# Formation energy, density and mean nearest-neighbour distance for crystals that contain molybdenum

Using r2SCAN-L as implemented in VASP, the formation energy, density and mean nearest-neighbour distance were calculated for 13 crystals that contain molybdenum. The results are shown below. Keep in mind that the mean atomic mass needs no calculation of this kind, since the formula alone fixes it.

```
crystal   structure  formation energy (eV/atom)  density (g/cm³)  mean nearest-neighbour distance (Å)  mean atomic mass (u)
TiMoN2         P312                       -1.11            7.217                                 2.15                  43.0
VMoN2          P312                       -0.85            7.726                                 2.10                  43.7
CrMoP2        P-3m1                       -0.50            6.450                                 2.37                  52.5
ZrMoN2         P312                       -1.01            7.982                                 2.23                  53.8
Mo2SiGe3       Amm2                       -0.09            8.172                                 2.65                  73.0
HfMoN2         P312                       -1.05           11.440                                 2.23                  75.6
WMoSiGe3         Cm                        0.01            9.808                                 2.65                  87.6
TaMoN        P4/nmm                       -0.84           12.913                                 2.20                  97.0
AlWMo2     P4_2/mmc                       -0.19           10.905                                 2.55                 100.7
Mo3Sn         Pm-3n                        0.07           10.104                                 2.63                 101.6
TiTaMo4        Cmmm                       -0.17           10.484                                 2.73                 102.1
Ta2VMo3      P4/mmm                       -0.14           12.067                                 2.74                 116.8
Ta2WMo3      P4/mmm                       -0.15           13.944                                 2.77                 138.9
```

The highest density in the table is that of Ta2WMo3, at 13.944 g/cm³. At the other end stands CrMoP2, with 6.450 g/cm³. As a rule, the density and the mean atomic mass rise together here, although the rule need not hold for every pair. A case that runs against it is HfMoN2, whose density of 11.440 g/cm³ exceeds the 10.104 g/cm³ of Mo3Sn, while its mean atomic mass of 75.6 u is lower than the value for Mo3Sn, 101.6 u. Why is Mo3Sn less dense than HfMoN2 when its atoms are heavier? Its atoms take up more room, 16.704 Å³ against 10.976 Å³ per atom, and that accounts for the difference. The 4 crystals that contain tantalum have a mean density of 12.352 g/cm³. The others have a mean of 8.867 g/cm³. When one element is replaced by the one below it in the periodic table, the density goes up each time (TiMoN2 7.217 g/cm³, ZrMoN2 7.982 g/cm³, HfMoN2 11.440 g/cm³).